For this exercise we calculated the transverse speed of sound and bulk modulus of 8 crystals of space group Cm with PET-MAD-S 1.6, using UPET 0.3.1, and collected the results in the table.

```
crystal        transverse speed of sound (km/s)  bulk modulus (GPa)
ZnCd2Te3                                  1.661               40.36
ZnGaAuSe3                                 1.747               52.89
Rb2Na2Se3S3                               1.788               18.87
Ir3Te5Se                                  2.156               88.87
Al4In2SbAs3P2                             2.851               62.99
ZrHf3Si4C8                                2.936              174.86
MgZnH3F                                   3.101               64.84
Al5Ga3As4P4                               3.415               71.52
```

Of the crystals in the table, ZrHf3Si4C8 has the highest bulk modulus, 174.86 GPa, and Rb2Na2Se3S3 has the lowest, 18.87 GPa. Crystals with a higher bulk modulus mostly have a higher transverse speed of sound as well, although this is a tendency rather than a strict rule. The tendency does not hold for Ir3Te5Se and MgZnH3F. The bulk modulus of Ir3Te5Se is higher, 88.87 GPa against 64.84 GPa, but its transverse speed of sound, 2.156 km/s, is lower than that of MgZnH3F, 3.101 km/s.